Properties of germanium vacancies: maximum shift of a host atom and outward shift of the neighbours

In the following table, 8 germanium vacancies are compared by their maximum shift of a host atom and outward shift of the neighbours, as calculated with PBE in GPAW 26.7.0.

| crystal | crystal structure | defect | max. shift of a host atom (Å) | mean outward shift of neighbours (Å) |
|---|---|---|---|---|
| SrCaGe | Pnma | Ge vacancy, cell of 23 atoms | 0.2 | 0.048 |
| Si7Ge3 | Cm | Ge vacancy (site 3 of 3), cell of 29 atoms | 0.5 | −0.351 |
| Ge7Sn | I-42m | Ge vacancy (site 3 of 3), cell of 31 atoms | 0.4 | −0.434 |
| Si3Ge | R-3m | Ge vacancy, cell of 31 atoms | 0.2 | −0.136 |
| GeO2 | P3_121 | Ge vacancy, cell of 26 atoms | 0.6 | −0.246 |
| SiGe5 | P6_3mc | Ge vacancy (site 1 of 5), cell of 35 atoms | 0.4 | −0.396 |
| SiGe | wurtzite | Ge vacancy, cell of 35 atoms | 0.2 | −0.238 |
| Si5Ge3 | Pm | Ge vacancy (site 6 of 6), cell of 31 atoms | 0.9 | 0.198 |

A trend linking the outward shift of the neighbours to the maximum shift of a host atom cannot be discerned among these values.